Substitution energy, change in volume per atom and distance to the site's neighbours of phosphorus-doped crystals

This table holds 12 phosphorus-doped crystals. For each one it gives the substitution energy, change in volume per atom and distance to the site's neighbours, as calculated with SevenNet-0 in SevenNet.

| crystal | crystal structure | defect | substitution energy (eV) | change in volume (%) | mean distance to neighbours (Å) |
|---|---|---|---|---|---|
| Nb6AlAs | Pm-3 | P-doped, cell of 32 atoms | -0.30 | -0.643 | 2.8828 |
| Si3Ge5 | P3m1 | P-doped, cell of 32 atoms | 0.07 | -0.055 | 2.4391 |
| ReB2 | P6_3/mmc | P-doped, cell of 24 atoms | 0.88 | 2.003 | 1.9171 |
| Pb3SeS2 | P-1 | P-doped, cell of 36 atoms | 1.36 | -0.388 | 2.9597 |
| Tl5Te3 | I4/mcm | P-doped, cell of 32 atoms | 1.54 | 1.775 | 3.5182 |
| TaNb2N3 | P-6m2 | P-doped, cell of 24 atoms | 2.63 | 3.968 | 2.4085 |
| HfTi4N5 | C2/m | P-doped, cell of 30 atoms | 3.09 | 3.280 | 2.3628 |
| Zn3CdO4 | P3m1 | P-doped, cell of 32 atoms | 3.76 | 3.548 | 2.2881 |
| BaRuO3 | P6_3/mmc | P-doped, cell of 30 atoms | 3.85 | 3.986 | 2.2487 |
| Mg3Nb6O11 | P-3m1 | P-doped, cell of 40 atoms | 4.90 | 1.662 | 2.3982 |
| MgZnO2 | C2/m | P-doped, cell of 32 atoms | 5.64 | 4.819 | 2.3450 |
| GeO2 | P4_2/mnm | P-doped, cell of 24 atoms | 6.13 | 8.026 | 2.1705 |

Of all crystals here, P-doped Tl5Te3 has the largest distance to the site's neighbours. Its value is 3.5182 Å. The smallest distance to the site's neighbours belongs to P-doped ReB2, with 1.9171 Å. The table shows a trend. When the distance to the site's neighbours is larger, the change in volume per atom is mostly smaller. Among the departures from this tendency is P-doped MgZnO2. Its distance to the site's neighbours of 2.3450 Å exceeds the 1.9171 Å of P-doped ReB2, whereas its change in volume per atom (4.819 %) is larger than the 2.003 % found for P-doped ReB2. Compare P-doped Si3Ge5 with P-doped TaNb2N3. Their distance to the site's neighbours is close, 2.4391 Å and 2.4085 Å. But the change in volume per atom is -0.055 % for P-doped Si3Ge5 and 3.968 % for P-doped TaNb2N3. Each defect is neutral, and its energy is for exchange of atoms with the pure elements.